The following values of the ionisation energy, band gap and electron affinity refer to 14 sheets that contain antimony and were obtained from HSE06@PBE calculations performed with GPAW 26.7.0. The crystal structures had been relaxed with PBE before these calculations were performed.

| crystal | ionisation energy (eV) | band gap (eV) | electron affinity (eV) |
|---|---|---|---|
| Bi5SbSe9 | 6.2 | 1.3 | 4.897 |
| BiSbSeS2 | 6.1 | 1.1 | 4.996 |
| Bi2Sb2Se5S | 5.9 | 1.1 | 4.879 |
| BiSb3Se6 | 5.9 | 1.1 | 4.817 |
| GeBiSbTe2Se2 | 5.7 | 1.2 | 4.489 |
| Bi5SbTe9 | 5.6 | 1.3 | 4.301 |
| InGeSbSe4 | 5.6 | 0.9 | 4.731 |
| Sb4Se5S | 5.5 | 1.4 | 4.144 |
| PbSb2Te4 | 5.4 | 1.2 | 4.221 |
| GaGeSbSe4 | 5.3 | 0.6 | 4.678 |
| Ge2SnSb6Te12 | 5.1 | 1.0 | 4.047 |
| GeSn2Sb6Te12 | 5.1 | 0.9 | 4.117 |
| GaSbTe3 | 5.0 | 0.4 | 4.546 |
| BSb | 4.6 | 0.6 | 4.048 |

A tendency can be seen for the electron affinity to be larger in those crystals whose ionisation energy is higher. An exception is Sb4Se5S compared with GaSbTe3: its ionisation energy is higher, 5.5 eV against 5.0 eV, yet its electron affinity, 4.144 eV, is smaller than the 4.546 eV of GaSbTe3. Another case of this kind concerns Bi5SbTe9 and GaGeSbSe4. The ionisation energy of Bi5SbTe9 is higher, at 5.6 eV as opposed to 5.3 eV, while its electron affinity is smaller, with 4.301 eV for Bi5SbTe9 and 4.678 eV for GaGeSbSe4. For the subset of 8 crystals that contain selenium, the average electron affinity amounts to 4.704 eV, whereas the other crystals give an average of 4.213 eV. The largest electron affinity in the table belongs to BiSbSeS2 (4.996 eV), the smallest to Ge2SnSb6Te12 (4.047 eV).